The table lists the band gaps of 10 crystals that contain selenium, calculated with RPBE in SIESTA. Geometries were relaxed with PBE+D3(BJ) in a preceding step. The mean atomic mass is not a calculated result but follows from the formula.

| crystal | structure | band gap (eV) | mean atomic mass (u) |
|---|---|---|---|
| Li2Be2SeC | P4mm | 1.2 | 20.5 |
| Ti4TeSe3S4 | P3m1 | 0.0 | 57.0 |
| HfTiSe2S2 | Pm | 0.0 | 74.7 |
| W3Se2S4 | Cm | 1.0 | 93.1 |
| VPtSe4 | C2/m | 0.0 | 93.7 |
| YAgTeSe | R3m | 1.1 | 100.8 |
| LaAgTeSe | R3m | 1.6 | 113.3 |
| LuAgTeSe | R3m | 1.1 | 122.4 |
| W4Te3Se5 | P3m1 | 0.6 | 126.1 |
| AgBiTeSe | R3m | 0.2 | 130.9 |

Knowing the mean atomic mass of a crystal in this table says little about its band gap.